Results for crystals that contain oxygen: density of states near the Fermi level and maximum atomic spin moment

For 16 crystals that contain oxygen, the density of states near the Fermi level and maximum atomic spin moment were calculated with PBEsol using CP2K. The results are tabulated below. Structure relaxation had been done earlier with PBE. The mean atomic mass in the table was not a calculated result but followed from the formula. Whether every crystal listed here can be synthesised was not established by the calculations. Some are known only as hypothetical structures.

| crystal | structure | mean atomic mass (u) | DOS within 0.2 eV of the Fermi level (states/eV per atom) | max. spin moment of an atom (μB) |
|---|---|---|---|---|
| Li2TaOsO6 | R3 | 48.11 | 0.31 | 1.710 |
| Y2MnAlO6 | R-3 | 35.57 | 0.39 | 3.816 |
| Sc2MnBiO6 | R3 | 44.98 | 0.39 | 3.922 |
| Ba2MoGeO6 | P4/mmm | 53.92 | 0.40 | 0.000 |
| CaFeO2 | P4/mmm | 31.98 | 0.43 | 2.916 |
| SrFeO2 | P4/mmm | 43.87 | 0.47 | 2.992 |
| MnFeO2 | I4_1/amd | 35.70 | 0.59 | 4.686 |
| Sr2FeOsO6 | P4/mmm | 51.73 | 0.43 | 4.073 |
| Sr2MgReO6 | Fm-3m | 48.17 | 0.38 | 0.707 |
| TaMoO4 | Cmmm | 56.82 | 0.91 | 0.000 |
| Y2TiCoO6 | P4/mmm | 38.06 | 0.16 | 0.718 |
| BaSrMgReO6 | F-43m | 53.15 | 0.39 | 0.722 |
| Sr2RuPbO6 | I4/m | 57.95 | 0.19 | 1.852 |
| FePbO2 | P4/mmm | 73.76 | 0.53 | 3.091 |
| CdCoO3 | R-3 | 43.87 | 0.47 | 0.764 |
| TaVO4 | Cmmm | 49.31 | 0.52 | 2.006 |

Across the entries, the maximum atomic spin moment and the density of states near the Fermi level varied without a clear pattern between them.